## Crystals of space group R3m that contain tin, calculated volume per atom and elastic constant C33

For 10 crystals of space group R3m that contain tin, the volume per atom and elastic constant C33 were calculated with PET-MAD-S 1.6 using UPET. The results are given below.

| crystal | volume per atom (Å³) | C33 (GPa) |
|---|---|---|
| Si2Ge3Sn2C | 21.61 | 159.4 |
| AgAuSn | 20.40 | 136.2 |
| Si6SnPb | 23.97 | 131.1 |
| MgSnCS | 20.53 | 118.1 |
| Si3Ge2Sn5 | 27.97 | 104.2 |
| Hg3Pt2Sn | 22.50 | 100.7 |
| Sn4Te3SeS4 | 28.19 | 60.9 |
| SnPb3Te2Se2 | 31.84 | 53.8 |
| CdSnTeSe | 27.85 | 43.2 |
| SnPbTeS | 29.79 | 26.3 |

Si2Ge3Sn2C shows the highest elastic constant C33, 159.4 GPa, while SnPbTeS shows the lowest elastic constant C33, 26.3 GPa. In most cases, a higher elastic constant C33 goes with a smaller volume per atom.

The tendency does not hold for Sn4Te3SeS4 and CdSnTeSe. Although Sn4Te3SeS4 has the higher elastic constant C33, 60.9 GPa compared with 43.2 GPa, its volume per atom of 28.19 Å³ is larger than the 27.85 Å³ of CdSnTeSe. Crystals that contain tellurium, 4 in number, average an elastic constant C33 of 46.0 GPa. The rest average 125.0 GPa.